This page collects calculated surface energy, ionisation energy and mean nearest-neighbour distance for 8 films that contain zinc. The calculations used PBEsol+D3 as implemented in SIESTA 5.4.2.

| crystal | crystal structure | film | surface energy (J/m²) | ionisation energy (eV) | mean nearest-neighbour distance (Å) |
|---|---|---|---|---|---|
| ZnF2(110) | rutile | 13.6 Å | 0.8 | 8.162 | 1.984 |
| ZnS(110) | zinc blende | 7.7 Å | 0.8 | 6.183 | 2.284 |
| MgZnSe2(11-20) | R3m | 4.1 Å | 0.6 | 6.074 | 2.431 |
| ZnO(110) | zinc blende | 9.7 Å | 1.6 | 5.885 | 1.924 |
| Zn2CdO3(110) | Cmc2_1 | 10.1 Å | 1.4 | 5.783 | 1.969 |
| Zn3Te2Se(11-20) | P3m1 | 4.3 Å | 0.5 | 5.541 | 2.503 |
| K2Zn6O7(100) | P4_2/mnm | 10.8 Å | 1.1 | 5.162 | 2.015 |
| ZnHg2Te3(010) | Imm2 | 6.9 Å | 0.4 | 4.994 | 2.705 |

Of all entries, ZnHg2Te3(010) reaches the largest mean nearest-neighbour distance with 2.705 Å, while ZnO(110) stays at 1.924 Å, the smallest value listed. Crystals with a higher surface energy mostly have a smaller mean nearest-neighbour distance. Compare K2Zn6O7(100) and ZnF2(110): the surface energy of K2Zn6O7(100) is higher (1.1 J/m² against 0.8 J/m²), while its mean nearest-neighbour distance of 2.015 Å is larger than the 1.984 Å of ZnF2(110).